Listed here are 12 crystals of space group P4mm that contain oxygen with their lattice parameter a and formation energy. These are calculated values, obtained with rev-vdW-DF2 in VASP 6.6.1, not measurements. Unlike the other columns, the mean atomic mass was not calculated but simply taken from the formula.

| crystal | a (Å) | mean atomic mass (u) | formation energy (eV/atom) |
|---|---|---|---|
| MgGeO3 | 3.49 | 29 | -2.0509 |
| MgSnO3 | 3.73 | 38 | -1.9148 |
| MgTiO3 | 3.70 | 24 | -2.9507 |
| MgZrO3 | 3.94 | 33 | -2.9932 |
| ZnPbO2 | 4.01 | 76 | -1.1791 |
| CuSn5O6 | 3.84 | 63 | -1.2948 |
| Zn2GePbO4 | 3.91 | 59 | -1.1435 |
| MgHfO3 | 3.97 | 50 | -3.0750 |
| Zn2Cd3Sn3O8 | 4.02 | 60 | -1.0870 |
| SnPbO2 | 3.92 | 89 | -1.3625 |
| CaZnSnO3 | 3.94 | 45 | -1.8110 |
| AlBiO3 | 3.64 | 57 | -2.3123 |

Of the crystals listed, Zn2Cd3Sn3O8 has the highest formation energy, at -1.0870 eV/atom, and MgHfO3 has the lowest formation energy, at -3.0750 eV/atom. The mean atomic mass and the formation energy tend to go together here. Where the mean atomic mass is higher, the formation energy is mostly higher as well. Compare MgHfO3 with MgGeO3: the mean atomic mass of MgHfO3 is higher (50 u against 29 u), while its formation energy is lower (-3.0750 eV/atom against -2.0509 eV/atom). This runs against the tendency. The values MgTiO3 -2.9507 eV/atom, MgZrO3 -2.9932 eV/atom, MgHfO3 -3.0750 eV/atom show the formation energy decreasing steadily as one element is replaced by the next heavier member of its group. Whether all of these crystals can be prepared is not something these calculations can answer. Some are known only from calculations.